Computed lattice parameter c and density of states near the Fermi level for crystals of space group Pmmm that contain carbon

For 7 crystals of space group Pmmm that contain carbon I calculated lattice parameter c and density of states near the Fermi level with LDA. The runs were done in VASP 6.6.1, and the results are in the table.

| crystal | c (Å) | DOS within 0.2 eV of the Fermi level (states/eV per atom) |
|---|---|---|
| HfTa3C4 | 6.3074 | 0.314 |
| TiTa3C4 | 6.2040 | 0.331 |
| Ta3MoC4 | 6.2120 | 0.386 |
| ZrTa3C4 | 6.3326 | 0.321 |
| Zn3TeC | 6.4477 | 0.221 |
| Hf2TiAlC4 | 6.3384 | 0.323 |
| Ti4CN3 | 5.9470 | 0.379 |

Of all entries, Zn3TeC has the largest lattice parameter c, at 6.4477 Å. Ti4CN3 has the smallest, at 5.9470 Å. Sorting by density of states near the Fermi level roughly reverses the order by lattice parameter c, with a higher density of states near the Fermi level usually meaning a smaller lattice parameter c.

Compare Hf2TiAlC4 with HfTa3C4: density of states near the Fermi level 0.323 states/eV per atom against 0.314 states/eV per atom, so Hf2TiAlC4 has the higher density of states near the Fermi level. Its lattice parameter c, 6.3384 Å, is still larger than the 6.3074 Å of HfTa3C4. Lattice parameter c is not monotonic down the group: TiTa3C4 6.2040 Å, ZrTa3C4 6.3326 Å, HfTa3C4 6.3074 Å. Mean lattice parameter c: 6.1631 Å for the 3 crystals that contain titanium, 6.3249 Å for the remaining ones.